Values of mean nearest-neighbour distance, band gap and electron affinity for films that contain calcium

Listed are 8 films that contain calcium with their mean nearest-neighbour distance, band gap and electron affinity, each calculated with r2SCAN in VASP.

<table>
<tr><th>crystal</th><th>crystal structure</th><th>film</th><th>mean nearest-neighbour distance (Å)</th><th>band gap (eV)</th><th>electron affinity (eV)</th></tr>
<tr><td>CaWO4(101)</td><td>I4_1/a</td><td>4.7 Å</td><td>1.8622</td><td>5.4</td><td>2.13</td></tr>
<tr><td>SrCaTi2O6(100)</td><td>I-42m</td><td>5.4 Å</td><td>1.9546</td><td>3.6</td><td>2.21</td></tr>
<tr><td>CaF2(010)</td><td>Pmc2_1</td><td>12.5 Å</td><td>2.2475</td><td>6.4</td><td>1.85</td></tr>
<tr><td>CaCuSb(11-20)</td><td>P6_3/mmc</td><td>4.4 Å</td><td>2.6407</td><td>1.3</td><td>2.95</td></tr>
<tr><td>CaCl2(010)</td><td>Pnnm</td><td>6.5 Å</td><td>2.6712</td><td>6.0</td><td>2.04</td></tr>
<tr><td>CaMg2Sb2(10-11)</td><td>P-3m1</td><td>7.1 Å</td><td>2.8177</td><td>1.4</td><td>3.70</td></tr>
<tr><td>Ca2Ge(010)</td><td>Pnma</td><td>7.2 Å</td><td>2.8975</td><td>0.2</td><td>3.02</td></tr>
<tr><td>SrCaTe2(001)</td><td>–</td><td>13 Å, Ca at the surface</td><td>3.2216</td><td>2.3</td><td>2.85</td></tr>
</table>

A larger band gap mostly goes with a smaller electron affinity. The tendency does not hold for CaMg2Sb2(10-11) and CaCuSb(11-20): the band gap of CaMg2Sb2(10-11) is larger (1.4 eV against 1.3 eV), but its electron affinity, 3.70 eV, is larger than that of CaCuSb(11-20), 2.95 eV. The electron affinity ranges from 1.85 eV for CaF2(010) to 3.70 eV for CaMg2Sb2(10-11).